The following table contains the calculated longitudinal speed of sound, density and elastic constant C44 for 14 crystals with the Heusler structure. All values were obtained with PBEsol in VASP.

<table>
<tr><th>crystal</th><th>longitudinal speed of sound (km/s)</th><th>density (g/cm³)</th><th>C44 (GPa)</th></tr>
<tr><td>Ca2HgSb</td><td>3.1</td><td>6.20</td><td>21.5</td></tr>
<tr><td>ZnNi2Pb</td><td>3.7</td><td>11.43</td><td>30.0</td></tr>
<tr><td>TmInAu2</td><td>3.0</td><td>13.83</td><td>31.5</td></tr>
<tr><td>YInAu2</td><td>3.4</td><td>12.18</td><td>39.6</td></tr>
<tr><td>ScGaNi2</td><td>5.5</td><td>7.27</td><td>74.6</td></tr>
<tr><td>Al2CoAg</td><td>5.6</td><td>6.79</td><td>81.6</td></tr>
<tr><td>CoRu2Sn</td><td>5.3</td><td>11.05</td><td>98.2</td></tr>
<tr><td>TiAlRu2</td><td>6.6</td><td>8.41</td><td>102.1</td></tr>
<tr><td>V2RuW</td><td>6.1</td><td>11.78</td><td>104.2</td></tr>
<tr><td>ZrFe2Sn</td><td>6.0</td><td>9.15</td><td>105.3</td></tr>
<tr><td>Ga2RhRu</td><td>5.8</td><td>10.68</td><td>106.4</td></tr>
<tr><td>LiNi2Si</td><td>6.5</td><td>6.15</td><td>125.5</td></tr>
<tr><td>LiCo2Ge</td><td>6.4</td><td>7.77</td><td>129.4</td></tr>
<tr><td>CrAlFe2</td><td>7.4</td><td>7.23</td><td>129.9</td></tr>
</table>

The elastic constant C44 ranged from 21.5 GPa for Ca2HgSb to 129.9 GPa for CrAlFe2. Crystals with a higher elastic constant C44 generally had a higher longitudinal speed of sound, although the trend was not strict. An exception was Ga2RhRu, whose elastic constant C44 of 106.4 GPa exceeded the 102.1 GPa of TiAlRu2, while its longitudinal speed of sound of 5.8 km/s was lower than the 6.6 km/s of TiAlRu2.